This brief covers 12 crystals that contain tellurium. Their shear modulus, transverse speed of sound, basal-plane lattice thermal conductivity at 300 K and elastic constant C12 were calculated with PET-OMAD-S, run in UPET.

```json
[
  {"crystal": "KLiCdTe2", "structure": "I-4m2", "shear modulus (GPa)": 7.70, "transverse speed of sound (km/s)": 1.30, "basal-plane lattice thermal conductivity at 300 K (W/(m K))": 0.74, "C12 (GPa)": 6},
  {"crystal": "KLiTe", "structure": "P4/nmm", "shear modulus (GPa)": 12.13, "transverse speed of sound (km/s)": 1.91, "basal-plane lattice thermal conductivity at 300 K (W/(m K))": 2.24, "C12 (GPa)": 8},
  {"crystal": "Sr2CaTe3", "structure": "P-3m1", "shear modulus (GPa)": 22.29, "transverse speed of sound (km/s)": 2.15, "basal-plane lattice thermal conductivity at 300 K (W/(m K))": 5.54, "C12 (GPa)": 19},
  {"crystal": "Be4Te3Se", "structure": "P-4m2", "shear modulus (GPa)": 41.73, "transverse speed of sound (km/s)": 2.90, "basal-plane lattice thermal conductivity at 300 K (W/(m K))": 51.39, "C12 (GPa)": 22},
  {"crystal": "MgZn2Te3", "structure": "P3m1", "shear modulus (GPa)": 17.95, "transverse speed of sound (km/s)": 1.89, "basal-plane lattice thermal conductivity at 300 K (W/(m K))": 10.63, "C12 (GPa)": 30},
  {"crystal": "MgTe", "structure": "wurtzite", "shear modulus (GPa)": 11.52, "transverse speed of sound (km/s)": 1.75, "basal-plane lattice thermal conductivity at 300 K (W/(m K))": 8.03, "C12 (GPa)": 31},
  {"crystal": "Cd2HgTe3", "structure": "P3m1", "shear modulus (GPa)": 11.99, "transverse speed of sound (km/s)": 1.36, "basal-plane lattice thermal conductivity at 300 K (W/(m K))": 1.57, "C12 (GPa)": 32},
  {"crystal": "CdTe", "structure": "wurtzite", "shear modulus (GPa)": 13.06, "transverse speed of sound (km/s)": 1.50, "basal-plane lattice thermal conductivity at 300 K (W/(m K))": 4.84, "C12 (GPa)": 34},
  {"crystal": "MgHgTe2", "structure": "P3m1", "shear modulus (GPa)": 10.70, "transverse speed of sound (km/s)": 1.35, "basal-plane lattice thermal conductivity at 300 K (W/(m K))": 1.33, "C12 (GPa)": 34},
  {"crystal": "HgCdTe2", "structure": "P3m1", "shear modulus (GPa)": 11.69, "transverse speed of sound (km/s)": 1.31, "basal-plane lattice thermal conductivity at 300 K (W/(m K))": 1.32, "C12 (GPa)": 35},
  {"crystal": "Cd6Te3Se2S", "structure": "P3m1", "shear modulus (GPa)": 14.05, "transverse speed of sound (km/s)": 1.58, "basal-plane lattice thermal conductivity at 300 K (W/(m K))": 2.75, "C12 (GPa)": 37},
  {"crystal": "Mg2Zn2TeS3", "structure": "P3m1", "shear modulus (GPa)": 20.50, "transverse speed of sound (km/s)": 2.37, "basal-plane lattice thermal conductivity at 300 K (W/(m K))": 5.57, "C12 (GPa)": 44}
]
```

Be4Te3Se has the highest basal-plane lattice thermal conductivity at 300 K (51.39 W/(m K)), while KLiCdTe2 has the lowest basal-plane lattice thermal conductivity at 300 K (0.74 W/(m K)). On the whole, the transverse speed of sound rises with the basal-plane lattice thermal conductivity at 300 K.

MgZn2Te3 and Sr2CaTe3 run against this: MgZn2Te3 has the higher basal-plane lattice thermal conductivity at 300 K (10.63 W/(m K) against 5.54 W/(m K)), yet its transverse speed of sound is lower, 1.89 km/s against 2.15 km/s. MgTe relative to KLiTe is a further case. Its basal-plane lattice thermal conductivity at 300 K is higher (8.03 W/(m K) and 2.24 W/(m K) respectively), whereas its transverse speed of sound is lower (1.75 km/s and 1.91 km/s respectively).